This section reports calculated Debye temperature and longitudinal speed of sound for 7 crystals of three elements. All values were obtained with PBEsol as implemented in VASP.

```
crystal         structure  elastic Debye temperature (K)  longitudinal speed of sound (km/s)
SrIn2H2             P-3m1                          281.5                                3.74
SrCrO3   cubic perovskite                          662.6                                7.74
Li7BiO6                R3                          535.4                                6.00
Cu6AuPt             Fm-3m                          336.7                                4.67
In6As5P              P3m1                          240.9                                4.11
CaPb2P2             P-3m1                          192.7                                3.06
InTlTe5               I-4                          145.6                                2.36
```

Crystals with a higher Debye temperature tend to have a higher longitudinal speed of sound as well, although the relation is not strict. One departure from the trend concerns SrIn2H2 and In6As5P. With a Debye temperature of 281.5 K, SrIn2H2 lies above In6As5P at 240.9 K, but its longitudinal speed of sound, 3.74 km/s, is lower than that of In6As5P, 4.11 km/s.